A table of densities for crystals with the rock-salt structure

For this table we took 6 crystals with the rock-salt structure and ran LDA+SOC calculations in the unnamed plane-wave code to get their densities. The mean atomic mass was simply worked out from each formula and was not part of the calculated results.

<table>
<tr><th>crystal</th><th>mean atomic mass (u)</th><th>density (g/cm³)</th></tr>
<tr><td>KI</td><td>83.0</td><td>3.5</td></tr>
<tr><td>NaI</td><td>74.9</td><td>4.1</td></tr>
<tr><td>LaBi</td><td>173.9</td><td>8.5</td></tr>
<tr><td>AgCl</td><td>71.7</td><td>6.2</td></tr>
<tr><td>SnSb</td><td>120.2</td><td>7.2</td></tr>
<tr><td>InTe</td><td>121.2</td><td>7.1</td></tr>
</table>

When we lined up mean atomic mass against density, the crystals with a higher mean atomic mass mostly had a higher density too, though not in every case. One exception was KI against AgCl. KI had the higher mean atomic mass (83.0 u against 71.7 u), yet its density was lower, 3.5 g/cm³ against 6.2 g/cm³. We found that KI was less dense than AgCl even though its atoms were heavier. The reason was that they took up more room: 39.75 Å³ per atom against 19.19 Å³.